# Volume per atom and density calculated for crystals that contain hafnium

Using VASP, the volume per atom and density were calculated at the r2SCAN level for 9 crystals that contain hafnium, and the values are summarised in the following table.

```
crystal,structure,volume per atom (Å³),density (g/cm³)
ZrHf4GeO12,I222,22.71,4.3
Zr2HfTiO8,Cmm2,12.13,6.1
HfTi3N4,Pm-3m,10.13,7.7
Hf2TiSnO8,I-42m,10.84,8.3
CaHf2PbO6,I-42m,13.29,8.7
HfVSi,P4/nmm,15.82,9.0
Hf3Mo3C2N4,P3m1,11.21,11.2
Zr2HfTa5Si4,Cmm2,16.99,11.2
HfTiIr6,Fm-3m,14.85,19.3
```

For the crystals in the table, the volume per atom and the density appear to be unrelated. The density follows directly from two quantities, the mean atomic mass and the volume per atom: their ratio, in u per Å³, multiplied by 1.6605 gives the value in g/cm³.

The largest volume per atom in the table is that of ZrHf4GeO12 (22.71 Å³), and the smallest is that of HfTi3N4 (10.13 Å³). The mean volume per atom is 17.28 Å³ for the 3 crystals that contain zirconium and 12.69 Å³ for those that do not. Whether all of these crystals can be prepared is not something the present calculations can decide, and several exist only on paper.